The following table covers 8 films that contain antimony. Their electron affinity and band gap are not measured values but results of PBEsol calculations that I carried out with VASP.

| crystal | crystal structure | film | electron affinity (eV) | band gap (eV) |
|---|---|---|---|---|
| Na2BiSbS4(11-20) | – | 8 Å, Sb at the surface | 3.125 | 1.70 |
| ScPdSb(110) | half-Heusler | 4.4 Å | 3.547 | 0.50 |
| Al3Ga2Sb5(100) | Imm2 | 4.4 Å | 3.794 | 1.23 |
| AlGa3Sb4(010) | Cm | 4.3 Å | 3.889 | 1.02 |
| AlGaInSb3(11-20) | P3m1 | 8.9 Å | 4.020 | 0.67 |
| AlGaSbAs(11-20) | R3m | 12.6 Å | 4.208 | 0.61 |
| Be5Sn5Sb4P6(110) | – | 10 Å, Sb at the surface | 4.210 | 0.43 |
| AlSb(110) | zinc blende | 15.2 Å | 4.393 | 0.45 |

The band gap is largest for Na2BiSbS4(11-20) and smallest for Be5Sn5Sb4P6(110), with values of 1.70 eV and 0.43 eV. The table shows a general trend of smaller band gaps in crystals with larger electron affinities. AlGa3Sb4(010) does not fit this tendency: its electron affinity is larger than that of ScPdSb(110) (3.889 eV against 3.547 eV), yet its band gap is larger (1.02 eV against 0.50 eV).